## Calculated band gap and ionisation energy of single layers

For 6 single layers, the band gap and ionisation energy were calculated with vdW-DF-cx using Quantum ESPRESSO. The results are tabulated below. The geometries came from an earlier relaxation with PBE+D3(BJ).

| crystal | band gap (eV) | ionisation energy (eV) |
|---|---|---|
| Bi2Te3 | 1.064 | 5.476 |
| InTe | 1.574 | 5.569 |
| PtSeS | 1.449 | 5.994 |
| MoS2 | 1.795 | 6.046 |
| ZrNCl | 1.889 | 6.771 |
| ZrMo2O8 | 3.241 | 8.868 |

The band gap was largest for ZrMo2O8, with 3.241 eV, and smallest for Bi2Te3, with 1.064 eV. The band gap mostly rose with the ionisation energy across the table. Against this, PtSeS had a higher ionisation energy than InTe (5.994 eV and 5.569 eV), while its band gap was smaller (1.449 eV and 1.574 eV).